**Table: Debye temperature, elastic constant C13, shear modulus and elastic constant C11 of crystals of space group P-6m2 that contain carbon**

Here we look at 11 crystals of space group P-6m2 that contain carbon. For each one the table gives Debye temperature, elastic constant C13, shear modulus and elastic constant C11, calculated with MACE-MPA-0 using MACE.

```
crystal	elastic Debye temperature (K)	C13 (GPa)	shear modulus (GPa)	C11 (GPa)
Li6CS	524	10	19.2	71
HfTiWC	302	108	57.9	272
Mn4AlGaC2	534	69	83.8	254
HfTaAlC	399	99	97.0	309
TaAlMoC	445	126	98.5	342
Nb6AlSiC4	553	166	106.9	357
Nb2WCN2	489	213	109.9	445
Zr6AlSiC4	589	101	114.8	324
TaNb4C2N3	548	214	123.3	540
ZrHfCN	527	108	134.1	453
Nb4VC2N3	651	233	139.7	563
```

- Of all the crystals here, Nb4VC2N3 has the highest elastic constant C11, with 563 GPa. The lowest elastic constant C11 is found for Li6CS, with 71 GPa.
- Sorting the rows by elastic constant C11 reveals a pattern. Crystals whose elastic constant C11 is higher tend to have a shear modulus that is higher, though not in every case.
- The tendency does not hold everywhere. Take Nb6AlSiC4 and Zr6AlSiC4. The elastic constant C11 of Nb6AlSiC4 is 357 GPa and that of Zr6AlSiC4 is 324 GPa, so Nb6AlSiC4 has the higher elastic constant C11. Even so, the shear modulus of Nb6AlSiC4 is lower than that of Zr6AlSiC4, 106.9 GPa compared with 114.8 GPa.
- It helps to look at a subset. Among the crystals, 4 contain nitrogen. Their mean elastic constant C11 is 500 GPa, against 276 GPa for the remaining ones.